Tabulated shear modulus, elastic constant C11 and density of crystals that contain tantalum

For 10 crystals that contain tantalum, the shear modulus, elastic constant C11 and density were calculated with r2SCAN in VASP. The values are collected in the following table.

| crystal | structure | shear modulus (GPa) | C11 (GPa) | density (g/cm³) |
|---|---|---|---|---|
| Ta3Sb | Pm-3n | 92.74 | 389.0 | 15.0 |
| Ta4C3N | Pm-3m | 217.81 | 782.8 | 14.6 |
| TaPd | P4/nmm | 72.04 | 272.1 | 14.5 |
| HfTaGe | I4/mmm | 76.68 | 220.4 | 13.1 |
| TaC | zinc blende | 91.81 | 349.7 | 11.5 |
| HfTaSi2 | P4/mmm | 66.45 | 228.4 | 9.7 |
| KTaO2 | P6_3/mmc | 103.79 | 351.1 | 8.3 |
| ZrTaSi2 | P4/mmm | 63.95 | 218.9 | 7.5 |
| Ti3TaC4 | Pm-3m | 205.81 | 571.5 | 7.4 |
| TaSe4 | P4/mcc | 39.35 | 126.6 | 7.2 |

Crystals with a higher shear modulus tend to have a higher elastic constant C11 as well. HfTaGe and TaPd run against this tendency. HfTaGe has the higher shear modulus of the two (76.68 GPa and 72.04 GPa), while its elastic constant C11 is lower (220.4 GPa and 272.1 GPa). The 3 crystals that contain carbon have a mean shear modulus of 171.81 GPa, while the others average 73.57 GPa.